# Crystals that contain niobium: formation energy and mean nearest-neighbour distance

Here we turn to 10 crystals that contain niobium. Their formation energy and mean nearest-neighbour distance, as calculated with PET-MAD-S 1.6 in UPET, are listed in the table that follows. Unlike the other columns, the mean atomic mass is not calculated but simply read off from the formula.

```
crystal	structure	formation energy (eV/atom)	mean atomic mass (u)	mean nearest-neighbour distance (Å)
Nb3Pd	Cmmm	-0.143	96	2.7736
Nb3Ge	Cu3Au type	-0.246	88	2.8975
NbW3Si6Ge2	Cm	-0.235	80	2.6117
ZrHf2TaNbN5	Imm2	-1.598	79	2.2169
TiNb	I4_1/amd	0.064	70	2.8463
ZrTiNb2Si4	Pmmm	-0.413	55	2.6112
Nb8C3N5	Pmmm	-0.996	53	2.1921
Zr2NbN3	P-3m1	-1.696	53	2.2594
TiNbSi4	Pmma	-0.506	42	2.4965
Ti2Nb2C3N	I4/mmm	-1.098	41	2.1837
```

We can see a general tendency here: where the formation energy is higher, the mean nearest-neighbour distance is mostly larger as well. Nb3Pd is one case that doesn't fit. Its formation energy of -0.143 eV/atom is higher than the -0.246 eV/atom of Nb3Ge. Its mean nearest-neighbour distance of 2.7736 Å is smaller than the 2.8975 Å of Nb3Ge. Among the crystals, 4 contain nitrogen. Their formation energy averages -1.347 eV/atom, and that of the others averages -0.246 eV/atom. The formation energy ranges from -1.696 eV/atom for Zr2NbN3 up to 0.064 eV/atom for TiNb.